### Crystals that contain bismuth: volume per atom and density

This table records the volume per atom and density calculated for 19 crystals that contain bismuth. VASP was used with PBE throughout. The column of mean atomic mass was derived from the formulas alone.

| crystal | structure | mean atomic mass (u) | volume per atom (Å³) | density (g/cm³) |
|---|---|---|---|---|
| BiSb | WC type | 165 | 40.81 | 6.7 |
| BiTe4 | Im-3m | 144 | 37.88 | 6.3 |
| ScBiTe3S | P4/mmm | 111 | 32.87 | 5.6 |
| BiBr2 | I4/mmm | 123 | 32.51 | 6.3 |
| SiBi2Te5 | P3m1 | 136 | 31.49 | 7.1 |
| Ta2Bi2O | P6/mmm | 159 | 30.67 | 8.6 |
| ZrBiBr | Pnma | 127 | 29.78 | 7.1 |
| Bi2Te2O | P2_1 | 138 | 29.60 | 7.7 |
| BiS4 | Im-3m | 67 | 25.89 | 4.3 |
| AuBiCl4 | F-43m | 91 | 23.31 | 6.5 |
| Bi2Te2O3 | P-3m1 | 103 | 22.74 | 7.5 |
| HoGe4Bi | F-43m | 111 | 21.80 | 8.4 |
| BBi | wurtzite | 110 | 20.96 | 8.7 |
| BeBi | CsCl type | 109 | 20.82 | 8.7 |
| Bi2H3 | P6/mmm | 84 | 20.03 | 7.0 |
| Al2BiN | P-4m2 | 69 | 19.21 | 6.0 |
| B4Bi3P | I-42m | 88 | 18.15 | 8.0 |
| BiF2 | I4/mmm | 82 | 16.77 | 8.2 |
| Ge3BiH4 | Pm-3m | 54 | 13.20 | 6.8 |

Crystals with a higher mean atomic mass mostly had a larger volume per atom as well. BeBi and BiS4 went against this. With a mean atomic mass of 109 u, BeBi exceeded BiS4, at 67 u, yet the volume per atom of BeBi was 20.82 Å³ and thus smaller than the 25.89 Å³ of BiS4. No crystal in the table had a volume per atom above that of BiSb, which was 40.81 Å³, or below that of Ge3BiH4, which was 13.20 Å³. The densities here were expected to be slightly too low, as PBE usually gives volumes slightly larger than measured.